Crystals that contain lutetium: effective electron mass and mean nearest-neighbour distance

All of the numbers in the following table come from calculations with r2SCAN, run in VASP. They give the effective electron mass and mean nearest-neighbour distance of 13 crystals that contain lutetium.

```
crystal               electron mass (mₑ)  mean nearest-neighbour distance (Å)
LaLuSe3 (Pnma)                     1.098                                 2.81
LuNiP (half-Heusler)               0.635                                 2.53
LaLuO3 (P2_1/m)                    1.308                                 2.23
LuYSc2O6 (R32)                     0.587                                 2.10
Lu3GaO6 (R3)                       0.378                                 2.08
LuInO3 (R-3c)                      0.304                                 2.07
LaLuMgO4 (I4mm)                    0.554                                 2.05
LaLuAl2O6 (Fm-3m)                  0.500                                 2.02
LuHf2TaO8 (I-4)                    1.888                                 2.00
LuAlO3 (R3c)                       0.414                                 1.94
LuYSiGeO7 (P1)                     0.462                                 1.78
LuYSi2O7 (C2/c)                    0.506                                 1.74
LuScSi2O7 (C2/m)                   2.289                                 1.72
```

Knowing the mean nearest-neighbour distance of a crystal in this table does not tell us much about its effective electron mass, since the two show no clear relation here. LuYSi2O7 and LuScSi2O7 are close in mean nearest-neighbour distance, at 1.74 Å and 1.72 Å, but they differ clearly in effective electron mass, which is 0.506 mₑ for LuYSi2O7 and 2.289 mₑ for LuScSi2O7. If we sort the table by mean nearest-neighbour distance, LaLuSe3 comes out on top with 2.81 Å, and LuScSi2O7 sits at the bottom with 1.72 Å.

Calculations like these cannot tell us whether every one of these crystals can actually be made, and some of them exist only on paper.